## Table of product of resistivity and mean free path and Drude plasma energy for crystals of the CsCl type

Using FLEUR at the WC level, we calculated the product of resistivity and mean free path and Drude plasma energy of 12 crystals of the CsCl type. The results are tabulated below. All structures were first relaxed with PBE and then used unchanged in the calculations. Note on the mean atomic mass: it follows from the composition and is not an output of the calculations.

| crystal | resistivity × mean free path (×10⁻¹⁶ Ω m²) | mean atomic mass (u) | Drude plasma energy (eV) |
|---|---|---|---|
| AlRu | 5.62 | 64.03 | 7.7 |
| ScRu | 6.42 | 73.01 | 7.3 |
| TaIn | 7.27 | 147.88 | 6.0 |
| InMo | 7.32 | 105.38 | 6.1 |
| InW | 7.42 | 149.33 | 6.3 |
| YZn | 10.74 | 77.14 | 4.1 |
| LaZn | 11.56 | 102.14 | 4.7 |
| AlCo | 17.38 | 42.96 | 4.0 |
| ZrOs | 17.88 | 140.73 | 5.0 |
| AlIr | 22.81 | 109.60 | 4.4 |
| HfRu | 23.49 | 139.78 | 4.1 |
| HfOs | 24.09 | 184.36 | 4.3 |

On the whole, the product of resistivity and mean free path tends to fall as the Drude plasma energy rises. ZrOs and YZn go against this tendency. ZrOs has the higher Drude plasma energy (5.0 eV against 4.1 eV), yet its product of resistivity and mean free path is larger (17.88 ×10⁻¹⁶ Ω m² against 10.74 ×10⁻¹⁶ Ω m²). The comparison of HfOs with AlCo also runs counter to the trend. With 4.3 eV, HfOs has the higher Drude plasma energy (the value for AlCo is 4.0 eV), but its product of resistivity and mean free path of 24.09 ×10⁻¹⁶ Ω m² is larger than the 17.38 ×10⁻¹⁶ Ω m² obtained for AlCo.